# Crystals that contain indium: calculated formation energy and mean nearest-neighbour distance

Calculated values of formation energy and mean nearest-neighbour distance are reported here for 19 crystals that contain indium. They were obtained with UPET at the PET-OMat-S+D3(BJ) level. We note that the mean atomic mass follows from the composition and was not computed. The calculations say nothing about whether all of these crystals can be made. Some of them have so far been described only on paper.

| crystal | structure | formation energy (eV/atom) | mean nearest-neighbour distance (Å) | mean atomic mass (u) |
|---|---|---|---|---|
| In2AsN | Pmn2_1 | 0.0425 | 2.298 | 79.6 |
| AlIn4Sb3As2 | R3m | -0.0716 | 2.676 | 100.1 |
| Al3In3Sb5P | Cm | -0.0743 | 2.586 | 88.8 |
| In4SbAs3 | P-43m | -0.1186 | 2.683 | 100.7 |
| In4SbAs2P | Aem2 | -0.1196 | 2.633 | 95.2 |
| Ga4In4Sb4AsP3 | P3m1 | -0.1380 | 2.501 | 87.1 |
| In4CuAgAs2Te4 | C222 | -0.1822 | 2.624 | 107.6 |
| InSbTe2S | R3m | -0.2284 | 2.854 | 104.8 |
| GaInTe2 | P-6m2 | -0.2873 | 2.698 | 109.9 |
| Al3Ga2InAs6 | Pm | -0.3226 | 2.468 | 65.4 |
| Ga4InAsP4 | I-4 | -0.3345 | 2.387 | 59.3 |
| In2AgAuS4 | P222_1 | -0.4115 | 2.463 | 82.8 |
| In4Se3S | P-6m2 | -0.5131 | 2.632 | 91.0 |
| Ga2In2Se3S | P3m1 | -0.5172 | 2.546 | 79.8 |
| Ga3InSe3S | P3m1 | -0.5486 | 2.489 | 74.1 |
| Ga4In2Se3S3 | Cm | -0.5898 | 2.426 | 70.1 |
| InB7N8 | Cmm2 | -0.8142 | 1.491 | 18.9 |
| InAgCl4 | R-3m | -0.9506 | 2.480 | 60.7 |
| RbIn2AgBr8 | P-1 | -1.1330 | 2.727 | 88.5 |

There is a broad tendency for the mean atomic mass to increase with the mean nearest-neighbour distance: entries with a larger mean nearest-neighbour distance mostly show a higher mean atomic mass. A comparison of RbIn2AgBr8 and In4CuAgAs2Te4 runs against this tendency. RbIn2AgBr8 has the larger mean nearest-neighbour distance of the two (2.727 Å against 2.624 Å), while its mean atomic mass (88.5 u) is lower than that of In4CuAgAs2Te4 (107.6 u).